## Computed band gap and ionisation energy of films that contain lithium

We calculated the band gap and ionisation energy of 6 films that contain lithium with PW91, using SIESTA, and collected the results in the table below. Prior to these calculations, the structures were relaxed with PBEsol.

| crystal | crystal structure | film | band gap (eV) | ionisation energy (eV) |
|---|---|---|---|---|
| LiAsSe2(010) | Cc | 8.1 Å | 0.75 | 5.288 |
| Li2MnO2(0001) | P-3m1 | 15.7 Å | 1.03 | 1.659 |
| Li2LuBiS4(010) | C2/m | 9.6 Å | 1.14 | 4.809 |
| Li2NbSbO6(010) | Amm2 | 10.0 Å | 1.25 | 7.479 |
| Li3PS4(100) | I-42m | 8.3 Å | 2.09 | 5.498 |
| LiAlO2(001) | P4_12_12 | 9.4 Å | 3.90 | 6.405 |

A larger band gap was, as a rule, accompanied by a higher ionisation energy. The tendency did not hold for Li2MnO2(0001) compared with LiAsSe2(010): with a larger band gap (1.03 eV against 0.75 eV), Li2MnO2(0001) had a lower ionisation energy, 1.659 eV against 5.288 eV. The largest band gap in the table was found for LiAlO2(001), at 3.90 eV, and the smallest for LiAsSe2(010), at 0.75 eV.